## Maximum atomic spin moment and maximum gap near the Fermi level in a set of point defects in crystals that contain zinc

For 8 point defects in crystals that contain zinc we calculated the maximum atomic spin moment and maximum gap near the Fermi level with PBE, using SIESTA, and the results are collected in the following table. The calculations start from structures that had already been relaxed with PBEsol.

```
crystal     crystal structure                                                                defect  max. spin moment of an atom (μB)  max. gap near the Fermi level (eV)
ZnBe3O4                 I-42m   Li-doped, +0.5% biaxial strain in the (001) plane, cell of 40 atoms                              0.14                                4.27
K3ZnH5                 I4/mcm                                          Zn vacancy, cell of 35 atoms                              0.21                                2.39
MgZnO2                   P3m1  Zn vacancy, +2% biaxial strain in the (0001) plane, cell of 35 atoms                              0.29                                2.08
LiNbZnO4               P4_122                                   Li-on-Nb antisite, cell of 28 atoms                              1.01                                1.96
ZnCdSiO4           I2_12_12_1                                   Zn-on-Si antisite, cell of 28 atoms                              0.40                                1.86
ZnSiN2                    R3m                            N vacancy (next to 1 Si), cell of 27 atoms                              0.21                                1.16
MnZnSe2                   R3m                  Se vacancy (next to 3 Mn and 1 Zn), cell of 27 atoms                              4.73                                0.49
ZnCd2Te2Se               Imm2                                             V-doped, cell of 30 atoms                              2.76                                0.37
```

Crystals with a larger maximum atomic spin moment mostly have a smaller maximum gap near the Fermi level. The tendency does not hold everywhere. Compare the Li-on-Nb antisite in LiNbZnO4 and the N vacancy in ZnSiN2: the maximum atomic spin moment is 1.01 μB for the Li-on-Nb antisite in LiNbZnO4 and 0.21 μB for the N vacancy in ZnSiN2, while the maximum gap near the Fermi level is 1.96 eV for the Li-on-Nb antisite in LiNbZnO4 and 1.16 eV for the N vacancy in ZnSiN2, so the maximum gap near the Fermi level of the Li-on-Nb antisite in LiNbZnO4 is larger. Of the crystals in the table, Li-doped ZnBe3O4 has the largest maximum gap near the Fermi level, at 4.27 eV, and V-doped ZnCd2Te2Se has the smallest maximum gap near the Fermi level, at 0.37 eV.